## Computed maximum shift of a host atom and outward shift of the neighbours of point defects in crystals that contain indium

We calculated the maximum shift of a host atom and outward shift of the neighbours of 15 point defects in crystals that contain indium with PBEsol. The calculations were run in VASP 6.6.1, and the results are collected in the table below.

\begin{tabular}{lrrrr}
\hline
crystal & crystal structure & defect & max. shift of a host atom (Å) & mean outward shift of neighbours (Å) \\
\hline
Al2InSb2As & P3m1 & Sb vacancy (next to 3 Al and 1 In), cell of 23 atoms & 0.845 & -0.20 \\
Al2Ga2InSb5 & R3m & Sb vacancy (next to 1 Ga and 3 In), cell of 29 atoms & 0.641 & -0.43 \\
GaIn4As5 & R3m & As vacancy (site 1 of 5), cell of 29 atoms & 0.367 & -0.35 \\
In6As5P & Cm & In vacancy (site 6 of 6), cell of 23 atoms & 0.347 & -0.28 \\
GaIn2P3 & P3m1 & P vacancy (next to 1 Ga and 3 In), +0.5\% biaxial strain in the (0001) plane, cell of 23 atoms & 0.277 & -0.15 \\
Ga4InP5 & R3m & Ga vacancy (site 3 of 4), cell of 29 atoms & 0.221 & -0.16 \\
GaInTe2 & R-3m & In vacancy, cell of 27 atoms & 0.211 & -0.08 \\
GaInSbN & R3m & In-on-Ga antisite, cell of 28 atoms & 0.176 & 0.13 \\
AlIn2SbAs2 & P3m1 & Al-on-Sb antisite, cell of 24 atoms & 0.166 & -0.11 \\
AlIn4As3P2 & R3m & Al-on-P antisite (next to 1 Al and 3 In), cell of 30 atoms & 0.137 & 0.08 \\
Sc2InN3 & C2/m & In vacancy, cell of 35 atoms & 0.126 & 0.10 \\
Al5InSb3As3 & P3m1 & Al-on-Sb antisite (site 1 of 3), cell of 36 atoms & 0.118 & -0.07 \\
YSc2InN4 & I-4m2 & Sc-on-Y antisite, cell of 32 atoms & 0.076 & -0.06 \\
Ga2In4As3P3 & Cm & As-on-P antisite (site 3 of 3), cell of 24 atoms & 0.062 & 0.06 \\
Ga2In2AsP3 & R3m & As-on-P antisite (next to 4 Ga), cell of 32 atoms & 0.057 & 0.05 \\
\hline
\end{tabular}

As a rule, crystals with a larger outward shift of the neighbours have a smaller maximum shift of a host atom, though the tendency is not strict. Compare the In-on-Ga antisite in GaInSbN with the Sc-on-Y antisite in YSc2InN4: the outward shift of the neighbours of the In-on-Ga antisite in GaInSbN is larger (0.13 Å against -0.06 Å), while its maximum shift of a host atom is larger (0.176 Å against 0.076 Å). This runs against the tendency. The In vacancy in Sc2InN3 and the As-on-P antisite in Ga2In2AsP3 likewise go against the tendency. Of the two, the In vacancy in Sc2InN3 has the larger outward shift of the neighbours (0.10 Å, compared with 0.05 Å for the As-on-P antisite in Ga2In2AsP3), and still its maximum shift of a host atom of 0.126 Å is larger than the 0.057 Å of the As-on-P antisite in Ga2In2AsP3. The outward shift of the neighbours ranges from -0.43 Å for the Sb vacancy in Al2Ga2InSb5 to 0.13 Å for the In-on-Ga antisite in GaInSbN. Averaged over the 3 crystals that contain nitrogen, the outward shift of the neighbours is 0.06 Å, compared with -0.14 Å for the rest.